Computed band gaps of crystals of space group R32

Here are the calculated band gaps for 8 crystals of space group R32, obtained with LDA in Quantum ESPRESSO 7.5. The geometries come from a prior relaxation with PBE. The mean atomic masses are taken from the formulas and were not calculated.

```
crystal,mean atomic mass (u),band gap (eV)
CO2,15,5.73
TiO2,27,3.43
YSc2TiO6,32,0.00
GeO2,35,3.04
Sc5InN6,35,1.07
SnO2,50,1.92
Ba2Si3C,62,0.00
Ba3Al3SiGe2,74,0.00
```

- Of the crystals, 5 contain oxygen. Their mean band gap is 2.82 eV, that of the others 0.36 eV.
- There is a tendency for the mean atomic mass to be lower in crystals whose band gap is larger.
- An exception is SnO2: its band gap is larger than that of YSc2TiO6 (1.92 eV against 0.00 eV), yet its mean atomic mass is higher (50 u against 32 u).